**Formation energy, density and volume per atom across crystals that contain phosphorus**

The table below covers 11 crystals that contain phosphorus. The formation energy, density and volume per atom in it were calculated with MACE-MPA-0, using MACE 0.3.16. The mean atomic mass isn't something we calculated. It follows directly from the formula.

```
crystal      structure  mean atomic mass (u)  formation energy (eV/atom)  density (g/cm³)  volume per atom (Å³)
LiPd4Bi2P       P4/mmm                   110                       -0.26             7.44                24.602
Cd3AsP            Cmme                    89                        0.09             5.70                25.813
In3As2P           P3m1                    88                       -0.24             5.08                28.633
NiP2              Pa-3                    40                       -0.36             4.90                13.628
Ga2InP3           Imm2                    58                       -0.35             4.22                22.759
LiP2HO6            R32                    17                       -1.58             3.93                 7.013
BaBe2P2         I4/mmm                    43                       -0.70             3.89                18.535
Al3Ga2As3P2         Cm                    51                       -0.48             3.77                22.332
ScBP2               Cm                    29                       -0.55             3.11                15.705
KInP2O7             C2                    30                       -2.29             2.94                16.823
K3PCl6           Fm-3m                    36                       -1.43             1.92                31.184
```

The density spans from 1.92 g/cm³ for K3PCl6 up to 7.44 g/cm³ for LiPd4Bi2P. There's a tendency here. Where the formation energy is higher, the density is usually higher as well. If you compare ScBP2 with LiP2HO6, it goes against the trend. ScBP2 has the higher formation energy (-0.55 eV/atom against -1.58 eV/atom), and still its density (3.11 g/cm³) is lower than that of LiP2HO6 (3.93 g/cm³).